# Calculated volume per atom and net spin moment per atom for crystals that contain titanium

Using VASP with PBE, we computed the volume per atom and net spin moment per atom of 9 crystals that contain titanium. The table summarizes the results. The mean atomic mass column is taken from the formulas rather than computed. With PBE, volumes usually come out slightly too large, and densities correspondingly slightly too low. Whether every one of these crystals can actually be made is not settled by such calculations. Some of them exist only on paper.

```
crystal	volume per atom (Å³)	net moment per atom (μB)	mean atomic mass (u)
TiAl2GaSb4 (P-4m2)	30.7	0.12	82
TiCrPt4 (P6_3/mmc)	16.7	0.00	147
La2TiBiO6 (R3)	16.5	0.10	63
Ti3Ni2RuAs3 (Amm2)	14.4	0.00	65
Ti2Ta2Ni2C (I-4m2)	13.7	0.00	84
Ti3Mn2Al2B3 (R-3m)	12.9	0.27	34
TiMn6P4 (P-6m2)	11.9	0.66	46
TiV2Ni9 (R-3m)	11.3	0.04	56
HfTiCr2N4 (P2/m)	9.7	0.51	48
```

Crystals with a higher mean atomic mass tend to have a smaller net spin moment per atom. TiAl2GaSb4 runs against this trend: its mean atomic mass is higher than that of TiV2Ni9 (82 u against 56 u), yet its net spin moment per atom, at 0.12 μB, is larger than the 0.04 μB of TiV2Ni9.